# Crystals of space group P-42m that contain nitrogen, calculated density, formation energy and lattice parameter a

We calculated density, formation energy and lattice parameter a for 9 crystals of space group P-42m that contain nitrogen with MACE-MPA-0, using MACE 0.3.16. The table gives the results.

```
crystal     density (g/cm³)  formation energy (eV/atom)  a (Å)
ScAl2GaN4               3.9                     -1.1950   4.54
Al2Ga5InN8              5.5                     -0.6676   4.58
AlGaB2N4                4.3                     -0.7932   4.00
Sc2Ga5InN8              5.4                     -0.6624   4.68
Ga5InAs2N8              5.6                      0.0035   4.73
AlIn6BN8                6.4                     -0.1478   4.76
AlGaIn2N4               6.0                     -0.4251   4.70
ScIn6BN8                6.3                     -0.1732   4.83
GaIn6BN8                6.7                     -0.0305   4.77
```

GaIn6BN8 has the highest density in the table, 6.7 g/cm³. The lowest density, 3.9 g/cm³, belongs to ScAl2GaN4. Where the lattice parameter a is larger, the density is mostly higher as well. One exception is ScAl2GaN4 compared with AlGaB2N4: its lattice parameter a is larger (4.54 Å against 4.00 Å), but its density is lower (3.9 g/cm³ against 4.3 g/cm³).